A table of band gaps for crystals that contain sodium

The band gaps given below for 10 crystals that contain sodium come from calculations with LDA in CP2K 2026.2. We took structures that had already been relaxed with r2SCAN. The mean atomic mass needs no calculation, as it follows from the formula alone.

| crystal | band gap (eV) | mean atomic mass (u) |
|---|---|---|
| Na3CrCl6 (P-31c) | 1.66 | 33 |
| NaIO4 (I4_1/a) | 2.25 | 36 |
| NaLaTi2O6 (P4/mmm) | 1.82 | 35 |
| Na9Pb4 (Cmcm) | 0.00 | 80 |
| Na2PHO4 (P2_1) | 4.82 | 18 |
| NaTi2BiO6 (R3) | 2.61 | 42 |
| Na3CaYS4 (P-43m) | 2.73 | 36 |
| NaMoO2 (R-3m) | 0.00 | 38 |
| Na3Ti2CoO6 (C2/m) | 0.57 | 27 |
| Na9Si4 (P6_3/mmc) | 0.00 | 25 |

The mean atomic mass does not follow the band gap in any evident way here.